The following table gives calculated values of electron affinity, band gap and ionisation energy for 6 films that contain caesium. The calculations were carried out in SIESTA at the LDA level. All calculations start from crystal structures that had been relaxed beforehand with PBEsol.

| crystal | crystal structure | film | electron affinity (eV) | band gap (eV) | ionisation energy (eV) |
|---|---|---|---|---|---|
| Cs2Ga2Br3Cl3(110) | Fmm2 | 15.0 Å | 4.639 | 0.94 | 5.6 |
| CsPbBr3(010) | Pnma | 9.1 Å | 2.769 | 3.11 | 5.9 |
| CsKSiF6(110) | F-43m | 12.1 Å | 1.216 | 6.77 | 8.0 |
| CsHF2(100) | I4/mcm | 15.3 Å | 1.174 | 6.39 | 7.6 |
| CsNa3O2(100) | C2/m | 6.7 Å | 1.149 | 1.11 | 2.3 |
| Cs4CuRhC4(11-20) | P-3m1 | 11.2 Å | 0.897 | 0.97 | 1.9 |

Within the table, CsKSiF6(110) has the largest band gap, at 6.77 eV, while Cs2Ga2Br3Cl3(110) has the smallest, at 0.94 eV. The ionisation energy and the band gap broadly rise together: crystals whose ionisation energy is higher usually also have a larger band gap. One pair that departs from this trend is Cs2Ga2Br3Cl3(110) and CsNa3O2(100). Although the ionisation energy of Cs2Ga2Br3Cl3(110) is higher (5.6 eV compared with 2.3 eV), its band gap of 0.94 eV is smaller than the 1.11 eV found for CsNa3O2(100).